Computed maximum gap near the Fermi level, defect formation energy and maximum shift of a host atom for a set of point defects in crystals that contain aluminium

We report the maximum gap near the Fermi level, defect formation energy and maximum shift of a host atom of 11 point defects in crystals that contain aluminium, calculated at the PBE level with VASP 6.6.1.

| crystal | crystal structure | defect | max. gap near the Fermi level (eV) | defect formation energy (eV) | max. shift of a host atom (Å) |
|---|---|---|---|---|---|
| AlBN2 | Cm | Al vacancy (5-fold site), −0.5% biaxial strain in the (001) plane, cell of 31 atoms | 2.31 | 5.4 | 0.55 |
| LuAl3O6 | R3 | Al vacancy (site 1 of 3), cell of 39 atoms | 4.73 | 10.4 | 0.47 |
| Al4AsP3 | Amm2 | As vacancy, −1% biaxial strain in the (001) plane, cell of 31 atoms | 0.75 | 3.6 | 0.47 |
| AlGa2As2P | Imm2 | P vacancy, cell of 29 atoms | 0.28 | 3.6 | 0.44 |
| Al2Ga2GeO8 | Cm | Al vacancy (4-fold site), cell of 25 atoms | 2.47 | 12.0 | 0.27 |
| AlInCdO4 | R3m | O vacancy (site 2 of 4), cell of 27 atoms | 0.39 | 4.0 | 0.26 |
| Al3Ga2InN6 | Cm | In-on-Al antisite (site 3 of 3), cell of 36 atoms | 1.82 | 3.4 | 0.23 |
| Al2GaIn3N6 | Cm | In vacancy (site 1 of 3), cell of 35 atoms | 0.28 | 5.9 | 0.21 |
| Al2GaInO6 | R3 | Ga-on-In antisite, cell of 40 atoms | 2.91 | -0.8 | 0.16 |
| AlGaInP3 | Imm2 | In-on-Ga antisite, cell of 30 atoms | 1.45 | 0.4 | 0.15 |
| AlGa3In2N6 | Pm | Al-on-Ga antisite (site 3 of 3), cell of 24 atoms | 0.63 | -1.7 | 0.06 |

The highest defect formation energy in the table belongs to the Al vacancy in Al2Ga2GeO8 (12.0 eV), and the lowest to the Al-on-Ga antisite in AlGa3In2N6 (-1.7 eV). In broad terms, the defect formation energy tends to be higher where the maximum shift of a host atom is larger. One exception is the As vacancy in Al4AsP3 relative to the In vacancy in Al2GaIn3N6. The maximum shift of a host atom is 0.47 Å for the As vacancy in Al4AsP3 and 0.21 Å for the In vacancy in Al2GaIn3N6, but the defect formation energy of the As vacancy in Al4AsP3, 3.6 eV, is lower than the 5.9 eV of the In vacancy in Al2GaIn3N6. Averaged over the 6 crystals that contain indium, the defect formation energy is 1.9 eV. For the other crystals the mean is 7.0 eV. Defect energies are given for neutral defects, taking the pure elements as the reservoirs for exchanged atoms.